Using UPET and PET-MAD-S 1.6, we calculated the distance to the site's neighbours, substitution energy and change in volume per atom for 13 niobium-doped crystals, and the table shows the results.

```
crystal     crystal structure                      defect  mean distance to neighbours (Å)  substitution energy (eV)  change in volume (%)
ZrZn2             cubic Laves  Nb-doped, cell of 24 atoms                           3.0298                     0.462                 -1.24
Zr3TaC4                 Pm-3m  Nb-doped, cell of 32 atoms                           2.2729                     0.660                 -1.08
ZrTiN2                  P-6m2  Nb-doped, cell of 36 atoms                           2.2198                     0.958                 -0.71
Hf3TiAl2C2               P3m1  Nb-doped, cell of 32 atoms                           2.2020                     0.197                  0.10
TiAl2                I4_1/amd  Nb-doped, cell of 24 atoms                           2.8348                     0.209                  0.18
Ti2In5                 P4/mbm  Nb-doped, cell of 28 atoms                           3.0178                     0.196                  0.19
TiSi                     Cmmm  Nb-doped, cell of 32 atoms                           2.7850                     0.509                  0.50
MoP                   WC type  Nb-doped, cell of 36 atoms                           2.4798                    -0.659                  0.54
ZrTi2N3                I4/mmm  Nb-doped, cell of 30 atoms                           2.2477                     1.480                  0.63
WSi4C5                    R3m  Nb-doped, cell of 40 atoms                           2.1149                    -0.894                  0.74
TiMoSi4                  F222  Nb-doped, cell of 36 atoms                           2.6692                    -0.432                  0.86
ReO3                ReO3 type  Nb-doped, cell of 32 atoms                           1.9309                    -3.126                  1.36
LiPF6                     R-3  Nb-doped, cell of 32 atoms                           1.8987                    -3.154                  7.69
```

The substitution energy generally moves against the change in volume per atom. Crystals with a larger change in volume per atom mostly show a lower substitution energy, even if not all of them do. Nb-doped ZrTi2N3 and Nb-doped Hf3TiAl2C2 go against this trend. Nb-doped ZrTi2N3 has the larger change in volume per atom (0.63 % against 0.10 %), yet its substitution energy is higher, at 1.480 eV against 0.197 eV.

The 4 crystals that contain zirconium have a mean substitution energy of 0.890 eV, compared with -0.795 eV for the rest. Nb-doped ZrTi2N3 has the highest substitution energy in the table, at 1.480 eV, and Nb-doped LiPF6 the lowest, at -3.154 eV.

The defect energies are for neutral defects, with atoms exchanged with the pure elements.